Mean nearest-neighbour distance, surface energy and work function of films with (110) faces

The mean nearest-neighbour distance, surface energy and work function of 15 films with (110) faces were calculated with PBEsol. The program was GPAW 26.7.0. The results are in the table.

```
crystal       crystal structure    film  mean nearest-neighbour distance (Å)  surface energy (J/m²)  work function (eV)
FeNiB(110)                 Fmmm   3.6 Å                                1.968                  2.717                4.62
TaNbC2(110)              P4/mmm   6.7 Å                                2.148                  1.777                3.57
Fe2CoNi(110)             P4/mmm   4.1 Å                                2.357                  2.247                4.93
TaNbP2(110)                Pmm2   8.2 Å                                2.461                  2.575                4.07
TiCo(110)             CsCl type   6.2 Å                                2.467                  2.042                4.25
V2ZnAl(110)              P4/mmm   3.7 Å                                2.512                  1.947                3.98
AlIr(110)             CsCl type   8.5 Å                                2.544                  2.153                5.15
MnGa(110)                P4/mmm   9.4 Å                                2.584                  1.736                4.60
FePt(110)                P4/mmm   5.7 Å                                2.634                  2.533                5.10
Li3Au(110)                Fm-3m  13.2 Å                                2.674                  0.688                3.17
TiGa(110)                P4/mmm   3.9 Å                                2.767                  1.723                4.08
TaNb(110)             CsCl type   7.0 Å                                2.778                  2.453                4.77
Ta(110)                     bcc  11.6 Å                                2.781                  2.590                4.86
Hf(110)                     fcc   4.7 Å                                2.943                  1.944                3.52
Cs(110)                     fcc   8.1 Å                                5.365                  0.083                2.05
```

FeNiB(110) has the highest surface energy in the table, 2.717 J/m². The lowest surface energy belongs to Cs(110), with 0.083 J/m². There is a trend. A larger work function tends to go with a higher surface energy. The trend fails for AlIr(110) and FeNiB(110). Their work function values are 5.15 eV and 4.62 eV. Their surface energy values are 2.153 J/m² and 2.717 J/m². The surface energy of AlIr(110) is lower, although its work function is larger. Now group the crystals. Those that contain iron number 3. Their surface energy averages 2.499 J/m², against 1.809 J/m² for the others.